Table of band gap, surface energy and electron affinity for films that contain thallium

The table below covers 13 films that contain thallium. For each one it gives the band gap, surface energy and electron affinity as I computed them with PBE in GPAW.

| crystal | crystal structure | film | band gap (eV) | surface energy (J/m²) | electron affinity (eV) |
|---|---|---|---|---|---|
| TlBr(001) | rock salt | 13.5 Å | 2.657 | 0.1 | 2.778 |
| CsTlBrCl(110) | P4mm | 10.3 Å | 3.146 | 0.1 | 2.054 |
| CsTlI2(10-10) | P-3m1 | 18.0 Å | 2.836 | 0.1 | 2.692 |
| TlSbTe2(11-20) | R-3m | 4.5 Å | 1.193 | 0.1 | 3.503 |
| Cs2TlFeF6(110) | Fm-3m | 6.6 Å | 1.573 | 0.2 | 3.824 |
| TaTlS3(010) | Pnma | 3.5 Å | 1.251 | 0.2 | 5.122 |
| Tl2Ag2AsCl(100) | Pmn2_1 | 9.2 Å | 0.534 | 0.2 | 3.742 |
| TlBiS2(11-20) | R-3m | 4.2 Å | 1.966 | 0.2 | 3.032 |
| TlAgTe(010) | Pnma | 4.9 Å | 0.528 | 0.2 | 3.184 |
| TlBiSe2(11-20) | R-3m | 8.6 Å | 1.164 | 0.2 | 3.543 |
| TlBiTe2(10-10) | R-3m | 6.6 Å | 0.145 | 0.3 | 4.287 |
| TlAs(110) | zinc blende | 6.7 Å | 0.242 | 0.3 | 4.442 |
| InTlP2(11-20) | R3m | 10.7 Å | 0.542 | 0.5 | 4.514 |

Of all the entries, TaTlS3(010) comes out with the largest electron affinity (5.122 eV), while the smallest electron affinity belongs to CsTlBrCl(110) (2.054 eV). I see a tendency for a higher surface energy to come with a larger electron affinity, with a few entries that don't follow it. It doesn't hold for every pair. For TlBiTe2(10-10) I get a surface energy of 0.3 J/m² and an electron affinity of 4.287 eV, for TaTlS3(010) a surface energy of 0.2 J/m² and an electron affinity of 5.122 eV, so TlBiTe2(10-10) has the higher surface energy but its electron affinity is smaller. Taking only the 3 crystals that contain caesium, the average electron affinity is 2.857 eV. The remaining crystals average 3.815 eV.